**Crystals that contain selenium: mean nearest-neighbour distance, formation energy, minimum direct gap and density**

Below are 8 crystals that contain selenium. For each one the table gives the mean nearest-neighbour distance, formation energy, minimum direct gap and density, as calculated with LDA in CP2K 2026.2.

| crystal | mean nearest-neighbour distance (Å) | formation energy (eV/atom) | minimum direct gap (eV) | density (g/cm³) |
|---|---|---|---|---|
| Ca5SeS4 (C2/m) | 2.796 | -2.32 | 2.6 | 3.020 |
| Al2SeS (P-3m1) | 2.363 | -0.84 | 2.3 | 3.063 |
| MgZn2Se3 (P3m1) | 2.442 | -0.83 | 1.4 | 4.697 |
| GeAsSe (Pnna) | 2.382 | -0.13 | 1.3 | 5.250 |
| ScSbSe3 (Pnma) | 2.662 | -0.96 | 1.0 | 5.876 |
| Cd2TeSe (I-42d) | 2.666 | -0.45 | 0.5 | 5.890 |
| As4Te4SeS (P2/m) | 2.749 | -0.10 | 0.5 | 6.109 |
| Pb2TeSe (R-3m) | 3.055 | -0.44 | 0.3 | 8.749 |

On the whole, density and minimum direct gap pull in opposite directions here: where the density is higher, the minimum direct gap is usually smaller. On average, the minimum direct gap is 0.4 eV for the 3 crystals that contain tellurium, and 1.7 eV for the others. For minimum direct gap, the extremes are Ca5SeS4 (2.6 eV), with the largest value, and Pb2TeSe (0.3 eV), with the smallest value.

LDA typically underestimates volumes slightly, and the densities are correspondingly a little too high.